Elastic constant C12, mean nearest-neighbour distance, density and maximum zone-centre phonon frequency without LO shift of crystals of space group P6_3/mmc

For 11 crystals of space group P6_3/mmc the calculated elastic constant C12, mean nearest-neighbour distance, density and maximum zone-centre phonon frequency without LO shift are given below. The calculations used PBEsol and were run in VASP.

| crystal | C12 (GPa) | mean nearest-neighbour distance (Å) | density (g/cm³) | max. phonon at Γ, no LO shift (cm⁻¹) |
|---|---|---|---|---|
| ScTi2N | 74.95 | 2.3176 | 4.4 | 565.5 |
| KCuTe | 35.54 | 2.8820 | 4.6 | 188.2 |
| GaCuSe2 | 37.06 | 2.3248 | 5.4 | 328.3 |
| LaCuO2 | 71.96 | 1.9520 | 5.5 | 707.3 |
| Nb2SiS | 123.95 | 2.5154 | 6.5 | 400.3 |
| Ti2RuC | 133.58 | 2.2371 | 7.0 | 617.4 |
| V2InN | 103.21 | 2.2164 | 7.5 | 629.7 |
| Zr2RuC | 101.61 | 2.4103 | 8.1 | 534.7 |
| KTaO2 | 107.61 | 2.2592 | 8.4 | 637.5 |
| NbNi3 | 161.84 | 2.4912 | 9.4 | 270.8 |
| Hf2RuC | 108.34 | 2.3854 | 13.3 | 551.7 |

On the whole, the density rises with the elastic constant C12: where the elastic constant C12 is higher, the density is mostly higher too. Nb2SiS and Zr2RuC go against this tendency. Nb2SiS has the higher elastic constant C12 (123.95 GPa against 101.61 GPa), yet its density is lower (6.5 g/cm³ against 8.1 g/cm³). Comparing Ti2RuC with KTaO2 gives one more exception. The density of Ti2RuC is lower than that of KTaO2 (7.0 g/cm³ and 8.4 g/cm³), even though Ti2RuC has the higher elastic constant C12 (133.58 GPa and 107.61 GPa). Among the 3 crystals that contain copper, the mean elastic constant C12 is 48.19 GPa, compared with 114.39 GPa for the remaining ones. NbNi3 has the highest elastic constant C12 here, at 161.84 GPa, and KCuTe the lowest, at 35.54 GPa.